### Calculated volumes per atom of crystals that contain indium

Here we look at 7 crystals that contain indium. Their volumes per atom, given in the table, come from calculations with r2SCAN carried out in VASP 6.6.1. The mean atomic mass is simply obtained from the formula of each crystal, not from the calculations.

```
crystal           volume per atom (Å³)  mean atomic mass (u)
YScInN3 (Pm)                    12.973                  48.5
ScInP2 (P4/mmm)                 20.074                  55.4
GaIn3S6 (P1)                    25.709                  60.7
Al2In2Sb3As (Pm)                30.435                  90.5
In5SbAs4 (I-4m2)                29.789                  99.6
InAg (P-3m1)                    21.253                 111.3
InAu3O2 (Pmma)                  19.285                 123.0
```

In this set of crystals, knowing the volume per atom tells us little about the mean atomic mass. Of all the crystals in the table, Al2In2Sb3As has the largest volume per atom, 30.435 Å³, and YScInN3 the smallest, 12.973 Å³.